Table of net spin moments per atom for crystals that contain chromium

For 9 crystals that contain chromium the calculated net spin moments per atom are given below. The calculations used r2SCAN and were run in VASP. Before these calculations, all structures were relaxed with PBEsol. The mean atomic mass needs no calculation, since it follows from the formula of each crystal.

| crystal | net moment per atom (μB) | mean atomic mass (u) |
|---|---|---|
| CrCoBr4 (Cmmm) | 0.167 | 72 |
| Ti3CrC2 (P6_3/mmc) | 0.319 | 37 |
| CrFeTe2 (Pmma) | 1.558 | 91 |
| CrAuO2 (C2/m) | 0.000 | 70 |
| Cr5P4I4 (P3m1) | 1.056 | 69 |
| KCrO2 (C2/m) | 0.000 | 31 |
| CrCuS2 (R-3m) | 0.000 | 45 |
| CrInAsO6 (P312) | 0.222 | 38 |
| TiCr3O6 (R3) | 0.200 | 30 |

In this table I see no clear relation between mean atomic mass and net spin moment per atom. For the 4 entries that contain oxygen, the mean net spin moment per atom is 0.106 μB. The remaining entries give 0.620 μB. Although CrAuO2 and Cr5P4I4 share nearly the same mean atomic mass (70 u, 69 u), they differ clearly in net spin moment per atom (0.000 μB, 1.056 μB).